### Crystals that contain vanadium: calculated density of states near the Fermi level and formation energy

This table holds the density of states near the Fermi level and formation energy that I calculated for 8 crystals that contain vanadium. The calculations were done with PBEsol in VASP. I derived the mean atomic mass from each formula. It is not a calculated result.

<table>
<tr><th>crystal</th><th>mean atomic mass (u)</th><th>DOS within 0.2 eV of the Fermi level (states/eV per atom)</th><th>formation energy (eV/atom)</th></tr>
<tr><td>Ta2Nb2VN5 (P-6m2)</td><td>66.9</td><td>0.105</td><td>-1.34</td></tr>
<tr><td>Ta3V2C5 (Immm)</td><td>70.5</td><td>0.437</td><td>-0.57</td></tr>
<tr><td>Zr2Ti2VN5 (R-3m)</td><td>39.9</td><td>0.470</td><td>-1.75</td></tr>
<tr><td>VCrWN3 (P3m1)</td><td>54.8</td><td>0.603</td><td>-0.82</td></tr>
<tr><td>V2Ga3As3 (R32)</td><td>67.0</td><td>0.622</td><td>-0.04</td></tr>
<tr><td>V4GeSnC4 (Imm2)</td><td>44.3</td><td>0.692</td><td>0.46</td></tr>
<tr><td>VAgTe2 (R-3m)</td><td>103.5</td><td>0.891</td><td>-0.06</td></tr>
<tr><td>Zr2V3Ni (R-3m)</td><td>65.7</td><td>1.156</td><td>-0.14</td></tr>
</table>

The largest value of formation energy in this set, 0.46 eV/atom, is that of V4GeSnC4. The smallest, -1.75 eV/atom, is that of Zr2Ti2VN5. On the whole, a higher formation energy goes with a higher density of states near the Fermi level in this table. V2Ga3As3 and Zr2V3Ni are an exception. V2Ga3As3 has the higher formation energy (-0.04 eV/atom against -0.14 eV/atom). Yet its density of states near the Fermi level is lower, at 0.622 states/eV per atom against 1.156 states/eV per atom.